Calculations with PBEsol in the unnamed code provide the elastic constant C12, volume per atom and elastic constant C33 of the 8 crystals that contain silver compiled below.

```
crystal    structure  C12 (GPa)  volume per atom (Å³)  C33 (GPa)
YMgAg          P-62m       52.8                 22.61         76
BeAg2SnS4        I-4       63.8                 20.56         84
LaAgSeO         P3m1       89.4                 22.85        150
Cu2AgPt         P4mm      124.5                 13.56        181
NbAlCuAg        P4mm       96.4                 14.96        186
AgMo3         P4/mmm      188.9                 15.73        245
Cu3AgPt2        P3m1      147.3                 13.61        306
NiAgIr2       P4/mmm      225.5                 13.79        306
```

In most cases, the elastic constant C33 is lower where the volume per atom is larger. AgMo3 and Cu2AgPt run counter to this trend. The volume per atom is 15.73 Å³ for AgMo3 and 13.56 Å³ for Cu2AgPt, whereas the elastic constant C33 is 245 GPa and 181 GPa, so that the elastic constant C33 of AgMo3 is higher despite its larger volume per atom. LaAgSeO has the largest volume per atom in the table (22.85 Å³), and Cu2AgPt the smallest volume per atom (13.56 Å³).

It should be kept in mind that such calculations do not show whether every crystal listed can be made. Some have so far been described only on paper.